Calculated values of the volume per atom and density for 9 crystals of space group Pc are collected in the table. The calculations used PET-OMat-S in UPET. One column is not a calculated result: the mean atomic mass, which is fixed by the formula.

| crystal | mean atomic mass (u) | volume per atom (Å³) | density (g/cm³) |
|---|---|---|---|
| CsRbCl8 | 50 | 35.2 | 2.37 |
| CsRbBr8 | 86 | 41.5 | 3.44 |
| CsRbI8 | 123 | 52.2 | 3.92 |
| ZnSiSbAs | 73 | 25.1 | 4.80 |
| YGa3N4 | 44 | 13.2 | 5.59 |
| ScIn3N4 | 56 | 15.7 | 5.88 |
| ZrHfSe4 | 98 | 23.4 | 6.93 |
| HfTiO4 | 48 | 11.0 | 7.29 |
| CoAuSe2C2 | 73 | 13.7 | 8.87 |

CsRbI8 has the largest volume per atom in the table, 52.2 Å³, and HfTiO4 the smallest, 11.0 Å³. In most cases, a crystal with a higher density has a smaller volume per atom. Compare CsRbI8 with CsRbCl8. The density of CsRbI8 is higher (3.92 g/cm³ against 2.37 g/cm³), while its volume per atom is larger (52.2 Å³ against 35.2 Å³). For CsRbI8, the volume per atom is larger than for CsRbCl8, yet the density is higher. This comes from the heavier atoms of CsRbI8, which average 123 u against 50 u. With density equal to mean atomic mass over volume per atom, the mass wins. Another case to look at is ZrHfSe4 compared with YGa3N4. Although ZrHfSe4 has the higher density of the two, at 6.93 g/cm³ against 5.59 g/cm³, its volume per atom is larger: 23.4 Å³ for ZrHfSe4, 13.2 Å³ for YGa3N4. Although ZrHfSe4 has the larger volume per atom, it is denser than YGa3N4 because its atoms are heavier on average, 98 u against 44 u. Density is mean atomic mass divided by volume per atom, so the heavier atoms more than make up for the extra room. The 3 crystals that contain rubidium have a mean volume per atom of 43.0 Å³. For the others, the mean is 17.0 Å³.